We calculated the defect formation energy, outward shift of the neighbours and maximum shift of a host atom of 10 scandium vacancies with SevenNet-0, using SevenNet, and collect the results here.

\begin{tabular}{lrrrrr}
\hline
crystal & crystal structure & defect & defect formation energy (eV) & mean outward shift of neighbours (Å) & max. shift of a host atom (Å) \\
\hline
NaScO2 & R-3m & Sc vacancy, cell of 27 atoms & 12.910 & 0.243 & 0.2 \\
LuScB2O6 & R-3 & Sc vacancy, cell of 39 atoms & 13.659 & 0.172 & 0.2 \\
Y2ScAlN4 & R3m & Sc vacancy, cell of 31 atoms & 8.094 & 0.169 & 0.2 \\
YSc2Al2N5 & R3m & Sc vacancy (site 2 of 2), cell of 39 atoms & 7.842 & 0.129 & 0.2 \\
Sc2AlN3 & I4/mmm & Sc vacancy, cell of 29 atoms & 7.693 & 0.128 & 0.3 \\
ScAl2GaO6 & R3 & Sc vacancy, cell of 39 atoms & 12.335 & 0.119 & 0.2 \\
ScTaN2 & P6\_3/mmc & Sc vacancy, cell of 31 atoms & 4.261 & 0.071 & 0.1 \\
ScTaO4 & Cmmm & Sc vacancy, −3\% biaxial strain in the (100) plane, cell of 23 atoms & 12.153 & 0.066 & 1.1 \\
Lu3ScS4 & Pm-3m & Sc vacancy, cell of 31 atoms & 0.628 & 0.024 & 0.0 \\
ScInCo6N2 & P4/mmm & Sc vacancy, cell of 39 atoms & 1.956 & 0.011 & 0.1 \\
\hline
\end{tabular}

In this table, the Sc vacancy in NaScO2 has the largest outward shift of the neighbours, at 0.243 Å, and the Sc vacancy in ScInCo6N2 the smallest, at 0.011 Å. There is a tendency for the defect formation energy and the outward shift of the neighbours to rise together, so a higher defect formation energy usually comes with a larger outward shift of the neighbours.

The trend does not hold for the Sc vacancy in ScTaO4 and the Sc vacancy in Sc2AlN3. With 12.153 eV against 7.693 eV, the Sc vacancy in ScTaO4 has the higher defect formation energy, and still its outward shift of the neighbours, at 0.066 Å, is smaller than that of the Sc vacancy in Sc2AlN3, at 0.128 Å. The Sc vacancy in ScAl2GaO6 and the Sc vacancy in Y2ScAlN4 also go against the tendency. The defect formation energy of the Sc vacancy in ScAl2GaO6 is higher (12.335 eV against 8.094 eV), but its outward shift of the neighbours (0.119 Å) is smaller than that of the Sc vacancy in Y2ScAlN4 (0.169 Å). Taking only the 4 crystals that contain oxygen, the mean outward shift of the neighbours is 0.150 Å. The remaining crystals average 0.089 Å. These are neutral defects, and the energies assume that atoms are exchanged with the pure elements.